## Calculated surface energy and density of states near the Fermi level of films that contain aluminium

Calculations with PBEsol in VASP 6.6.1 give the surface energy and density of states near the Fermi level of the 15 films that contain aluminium collected in the table.

```
crystal            crystal structure    film  surface energy (J/m²)  DOS within 0.2 eV of the Fermi level (states/eV per atom)
TiNbAl2Ru4(10-10)               R-3m   3.7 Å                  2.977                                                      0.977
Ti2AlC(11-20)               P6_3/mmc   6.1 Å                  2.640                                                      0.729
Al6CoNiRu4(010)                 Cmmm  12.4 Å                  2.475                                                      0.702
AlCo(110)                  CsCl type  10.0 Å                  2.425                                                      0.593
NbAlMo(11-20)                   P3m1   9.0 Å                  2.353                                                      0.881
TiTaAl6(010)                    C2/m   7.6 Å                  2.098                                                      0.637
AlPt(110)                      P2_13  10.3 Å                  1.984                                                      0.358
TiTaAl4(010)                    Amm2   5.8 Å                  1.977                                                      0.624
Hf2Al3Cu(010)                     Cm   8.6 Å                  1.856                                                      0.538
Sc2ZnAl(110)                 Heusler   4.7 Å                  1.486                                                      1.260
YAlSi(100)                      Cmcm   4.0 Å                  1.424                                                      0.490
Al4RuMo(010)                    Cmmm   4.2 Å                  1.377                                                      0.165
AlAu(001)                       Pnma  12.5 Å                  1.360                                                      0.327
Al2CdPt(10-10)                 P-3m1  10.7 Å                  1.002                                                      0.371
NaAlSi(100)                   P4/nmm  12.3 Å                  0.675                                                      0.092
```

- The surface energy ranges from 0.675 J/m² for NaAlSi(100) to 2.977 J/m² for TiNbAl2Ru4(10-10).
- There is a tendency for density of states near the Fermi level and surface energy to go together: a higher density of states near the Fermi level generally comes with a higher surface energy.
- Not every pair fits, however. For Sc2ZnAl(110) and AlCo(110) the density of states near the Fermi level is 1.260 states/eV per atom and 0.593 states/eV per atom, and the surface energy is 1.486 J/m² and 2.425 J/m², so the higher density of states near the Fermi level here goes with the lower surface energy.
- Dividing the table into the 4 crystals that contain titanium and those that do not gives mean surface energy values of 2.423 J/m² and 1.674 J/m² respectively.